Computed density, density of states near the Fermi level and volume per atom for a set of crystals that contain zirconium

The table lists the density, density of states near the Fermi level and volume per atom of 11 crystals that contain zirconium, calculated with PBEsol in VASP 6.6.1. Unlike the other columns, the mean atomic mass requires no calculation, only the formula.

<table>
<tr><th>crystal</th><th>density (g/cm³)</th><th>DOS within 0.2 eV of the Fermi level (states/eV per atom)</th><th>mean atomic mass (u)</th><th>volume per atom (Å³)</th></tr>
<tr><td>ZrSiSe4 (P-4m2)</td><td>5.4</td><td>0.18</td><td>72.5</td><td>22.27</td></tr>
<tr><td>ZrSnSe4 (P-4m2)</td><td>5.9</td><td>0.21</td><td>87.6</td><td>24.52</td></tr>
<tr><td>Zr2FeBiTe2 (P-4m2)</td><td>8.8</td><td>0.83</td><td>117.1</td><td>22.17</td></tr>
<tr><td>Zr2CuSb3 (P-4m2)</td><td>7.9</td><td>0.59</td><td>101.9</td><td>21.41</td></tr>
<tr><td>ZrAl6W (C2/m)</td><td>5.7</td><td>0.28</td><td>54.6</td><td>15.89</td></tr>
<tr><td>ZrNbPb2O6 (R3m)</td><td>8.3</td><td>0.37</td><td>69.5</td><td>13.83</td></tr>
<tr><td>ZrC (wurtzite)</td><td>5.7</td><td>0.10</td><td>51.6</td><td>15.09</td></tr>
<tr><td>ZrHfTiS6 (P3m1)</td><td>5.4</td><td>0.35</td><td>56.7</td><td>17.49</td></tr>
<tr><td>ZrTiMoC (P-6m2)</td><td>7.1</td><td>0.91</td><td>61.8</td><td>14.54</td></tr>
<tr><td>MgZrBi2 (R-3m)</td><td>8.3</td><td>0.43</td><td>133.4</td><td>26.82</td></tr>
<tr><td>Zr2VN3 (I4/mmm)</td><td>6.9</td><td>0.55</td><td>45.9</td><td>10.97</td></tr>
</table>

At the two ends of the range in volume per atom stand MgZrBi2, with 26.82 Å³, and Zr2VN3, with 10.97 Å³. Crystals with a larger volume per atom tend to have a higher mean atomic mass as well. ZrAl6W and ZrNbPb2O6 depart from this. ZrAl6W has the larger volume per atom (15.89 Å³ against 13.83 Å³), yet its mean atomic mass is lower (54.6 u against 69.5 u). ZrSiSe4 and Zr2FeBiTe2 have nearly the same volume per atom, 22.27 Å³ and 22.17 Å³, but clearly different mean atomic masses, 72.5 u and 117.1 u.